Tabulated are calculated minimum direct gaps (PBE, FLEUR) for 13 crystals of four elements. The underlying crystal structures were obtained by relaxation with PBEsol. Mean atomic masses are taken from the formulas rather than computed.

```
crystal     structure  mean atomic mass (u)  minimum direct gap (eV)
ScAl2GaN4          Pm                 28.08                    3.249
MgSc4ZnO8       F-43m                 28.39                    3.650
KLaTi2O6        I-42m                 36.97                    2.013
La2TiZnO6         R-3                 48.71                    3.084
NaLaSn2O6       I-42m                 49.53                    2.067
Sr2HfTiO6        I4/m                 49.76                    2.853
LaSc2BiO6          R3                 53.38                    3.054
K2CuBiCl6       Fm-3m                 56.34                    1.879
Cs2InCuCl6      P-3m1                 65.69                    1.096
CsRbPtCl6       F-43m                 69.57                    1.933
KLaAsCl           R3m                 72.09                    1.810
SrHfCO           P3m1                 73.53                    1.674
TaCu3As2I2       Cmm2                 96.90                    0.832
```

Minimum direct gap and mean atomic mass tend to move in opposite directions across the table. The trend does not hold for LaSc2BiO6 and KLaTi2O6: with a larger minimum direct gap (3.054 eV against 2.013 eV), LaSc2BiO6 has a higher mean atomic mass (53.38 u against 36.97 u). KLaAsCl and Cs2InCuCl6 also deviate, since KLaAsCl has the larger minimum direct gap (1.810 eV vs. 1.096 eV) but the higher mean atomic mass (72.09 u vs. 65.69 u). The 3 crystals that contain scandium have a mean minimum direct gap of 3.318 eV, against 1.924 eV for the rest. Extremes of minimum direct gap: MgSc4ZnO8 at 3.650 eV and TaCu3As2I2 at 0.832 eV.